We report the calculated static permittivity, minimum direct gap and effective electron mass of 7 crystals that contain fluorine. All values come from PBEsol runs in VASP.

<table>
<tr><th>crystal</th><th>static relative permittivity</th><th>minimum direct gap (eV)</th><th>electron mass (mₑ)</th></tr>
<tr><td>NaPF6 (R-3)</td><td>3.6</td><td>7.45</td><td>0.7</td></tr>
<tr><td>LiSbF6 (R-3)</td><td>5.1</td><td>5.01</td><td>1.0</td></tr>
<tr><td>NaF (rock salt)</td><td>5.1</td><td>6.18</td><td>0.6</td></tr>
<tr><td>Li2ZnCdF6 (R3)</td><td>8.8</td><td>3.80</td><td>0.5</td></tr>
<tr><td>YOF (R-3m)</td><td>12.8</td><td>4.94</td><td>1.3</td></tr>
<tr><td>BaCuSeF (P4/nmm)</td><td>13.7</td><td>1.34</td><td>0.4</td></tr>
<tr><td>LiTlGeF6 (F-43m)</td><td>15.9</td><td>4.67</td><td>1.9</td></tr>
</table>

The static permittivity spans from 3.6 for NaPF6 to 15.9 for LiTlGeF6. In most cases, the minimum direct gap is smaller where the static permittivity is higher. The trend does not hold for YOF and Li2ZnCdF6. Although the static permittivity of YOF is higher (12.8 versus 8.8), its minimum direct gap, 4.94 eV, is larger than that of Li2ZnCdF6, 3.80 eV.